# Crystals that contain tin: degree of spin polarisation near the Fermi level and density of states near the Fermi level

We report the degree of spin polarisation near the Fermi level and density of states near the Fermi level of 10 crystals that contain tin, calculated at the PBEsol level with CP2K. The mean atomic mass is not a calculated result but follows from the formula.

```
crystal             degree of spin polarisation (%)  mean atomic mass (u)  DOS within 0.2 eV of the Fermi level (states/eV per atom)
VSnO4 (Cmmm)                                  100.0                    39                                                      0.214
VSnS4 (Cmmm)                                   62.5                    50                                                      0.390
ZnCoSn2S4 (P4/mmm)                             77.5                    61                                                      0.545
TiCo2Sn (Heusler)                              83.4                    71                                                      0.290
MnCoSn (P6_3/mmc)                              19.1                    78                                                      0.799
MnAl2ReSn2 (P-4m2)                             31.4                    89                                                      0.333
TiSnPbC (Pmm2)                                 16.2                    96                                                      0.594
MnWSn (P6_3/mmc)                               12.0                   119                                                      0.943
Fe3W3Sn2 (P-6m2)                               10.8                   120                                                      0.471
MnOsSn (P6_3/mmc)                               7.9                   121                                                      0.824
```

- A higher mean atomic mass mostly goes with a lower degree of spin polarisation near the Fermi level, though not in every case.
- An exception is TiCo2Sn, whose mean atomic mass of 71 u exceeds that of VSnS4 (50 u), yet whose degree of spin polarisation near the Fermi level (83.4 %) is higher than that of VSnS4 (62.5 %).
- The 4 crystals that contain manganese have a mean degree of spin polarisation near the Fermi level of 17.6 %, the others 58.4 %.